## Computed mean nearest-neighbour distance and density of states near the Fermi level of crystals of the CsCl type

The table lists the mean nearest-neighbour distance and density of states near the Fermi level of 14 crystals of the CsCl type, which we calculate with vdW-DF-cx in SIESTA 5.4.2.

```
crystal  mean nearest-neighbour distance (Å)  DOS within 0.2 eV of the Fermi level (states/eV per atom)
HfOs                                   2.799                                                        0.1
MgSc                                   3.095                                                        1.2
LaHg                                   3.323                                                        1.3
AlRu                                   2.591                                                        0.8
CuAg                                   2.648                                                        0.3
CuPd                                   2.573                                                        0.9
ZrRh                                   2.825                                                        0.9
VFe                                    2.466                                                        1.4
ZrOs                                   2.819                                                        0.2
AlIr                                   2.602                                                        0.3
BaIn                                   3.642                                                        0.8
TiOs                                   2.659                                                        0.2
GaCo                                   2.481                                                        0.7
InF                                    2.846                                                        0.0
```

The largest value of the mean nearest-neighbour distance belongs to BaIn (3.642 Å) and the smallest to VFe (2.466 Å). The density of states near the Fermi level does not follow the mean nearest-neighbour distance in any clear way across these crystals. Close values of the mean nearest-neighbour distance (2.825 Å for ZrRh, 2.819 Å for ZrOs) do not bring close values of the density of states near the Fermi level, which are 0.9 states/eV per atom and 0.2 states/eV per atom.